To get a feel for how such data can be read, we start from a table of 10 films with (001) faces. Their work function and maximum atomic spin moment were calculated with PBE in VASP.

```
crystal,crystal structure,film,work function (eV),max. spin moment of an atom (μB)
Ni2Cu3Au(001),–,"13 Å, Ni at the surface",5.030,0.59
CoTe2(001),Pnnm,5.9 Å,4.712,0.69
NiO(001),rock salt,8.4 Å,4.400,1.48
Fe2Co(001),–,"12 Å, Fe at the surface",4.757,2.70
Fe2Co3(001),I4/mmm,14.2 Å,4.103,2.73
Fe(001),Fd-3m,6.1 Å,4.003,2.90
FeRh2(001),–,"12 Å, Fe at the surface",4.242,3.00
Ti2MnTe6(001),–,"8 Å, Ti at the surface",4.879,3.08
TiFe2O5(001),Cmcm,10.1 Å,5.093,3.92
GdN(001),rock salt,10.0 Å,2.642,6.80
```

If we compare the maximum atomic spin moment with the work function, no clear pattern appears in these data. Reading down the column, we find that the work function is largest for TiFe2O5(001), at 5.093 eV, and smallest for GdN(001), at 2.642 eV.